Table of Fermi velocity, volume per atom, lattice parameter c and density of states near the Fermi level, crystals of the CdI2 type

The table gives Fermi velocity, volume per atom, lattice parameter c and density of states near the Fermi level of 7 crystals of the CdI2 type. These are calculated values, obtained with rVV10 in VASP 6.6.1.

\begin{tabular}{lrrrr}
\hline
crystal & mean Fermi velocity (×10⁵ m/s) & volume per atom (Å³) & c (Å) & DOS within 0.2 eV of the Fermi level (states/eV per atom) \\
\hline
PdTe2 & 6.16 & 26.30 & 5.315 & 0.518 \\
Se2C & 5.16 & 17.63 & 6.110 & 0.696 \\
TiCl2 & 2.82 & 19.84 & 6.208 & 0.761 \\
ReTe2 & 3.19 & 26.90 & 6.286 & 0.723 \\
FeI2 & 0.98 & 31.70 & 6.708 & 1.141 \\
HfTe2 & 3.85 & 31.56 & 6.767 & 0.262 \\
WTe2 & 3.47 & 26.98 & 7.204 & 0.382 \\
\hline
\end{tabular}

The volume per atom ranges from 17.63 Å³ for Se2C to 31.70 Å³ for FeI2. The trend is positive. Crystals whose volume per atom is larger usually show a larger lattice parameter c. FeI2 and WTe2 do not fit. With 31.70 Å³ against 26.98 Å³, FeI2 has the larger volume per atom. Its lattice parameter c, 6.708 Å, is nonetheless smaller than that of WTe2, 7.204 Å. For crystals that contain tellurium (4 of them), the average volume per atom is 27.93 Å³. For the others it is 23.06 Å³.